For 19 crystals of space group C2/m I calculated the maximum atomic spin moments with HSE06, using the unnamed code. The results are in the table below. The crystal structures were relaxed with PBEsol before these calculations. The mean atomic mass is not a calculated result. It follows from the formula.

```
crystal        mean atomic mass (u)  max. spin moment of an atom (μB)
Na2Cu2TeO6                    36.06                             0.735
Cu2As2O7                      35.36                             0.778
TiVSn2S8                      49.39                             0.957
Co3Se4                        70.38                             1.150
Na4AlGaNi2F14                 26.00                             1.756
Ta5Cr2WN8                     81.54                             2.022
Hf3CrN4                       80.44                             2.110
Ti4CrMoN6                     35.29                             2.273
Ta4VCr2N7                     69.77                             2.367
VAg4                          96.48                             2.698
Cr2CoSe4                      68.40                             3.136
Cr5Te8                        98.52                             3.290
Mn2NiS4                       42.40                             3.331
FeH4Cl2O2                     18.09                             3.411
Cr3Te4                        95.20                             3.537
Mn2CrS3                       43.01                             3.978
Mg3MnO4                       23.98                             4.211
Mn2CrSe3                      66.46                             4.277
Mn2CrTe3                      90.78                             4.333
```

I looked for a link between maximum atomic spin moment and mean atomic mass here and did not find a clear one. The largest maximum atomic spin moment in the table belongs to Mn2CrTe3 (4.333 μB), the smallest to Na2Cu2TeO6 (0.735 μB).